The following table reports calculated values of the band gap, surface energy and electron affinity for 9 films with (010) faces, obtained at the PBEsol level in VASP.

```
crystal	crystal structure	film	band gap (eV)	surface energy (J/m²)	electron affinity (eV)
GeSnO4(010)	Cmmm	6.6 Å	1.338	1.0	6.38
OsP2(010)	Pnnm	14.7 Å	0.465	2.2	4.97
ZrHfS4(010)	P2_1/m	7.5 Å	1.124	0.8	4.47
Sc2GeTe2Se2(010)	Imm2	8.5 Å	0.534	0.4	4.24
Ag2Se(010)	Cmcm	7.8 Å	0.963	0.2	4.20
HfTiO4(010)	P2_12_12	10.2 Å	2.892	1.3	3.90
In2Ag3BiO6(010)	C2/m	5.1 Å	1.130	0.9	3.78
Ta2WMoN4(010)	Cm	6.1 Å	0.188	1.4	3.76
Li2HfO3(010)	C2/c	8.9 Å	3.185	2.6	2.37
```

The band gap spans the range from 0.188 eV for Ta2WMoN4(010) to 3.185 eV for Li2HfO3(010). The electron affinities do not follow the band gaps in any recognisable way across these crystals. Averaged over the 3 crystals that contain hafnium, the band gap is 2.400 eV, while the other crystals average 0.770 eV.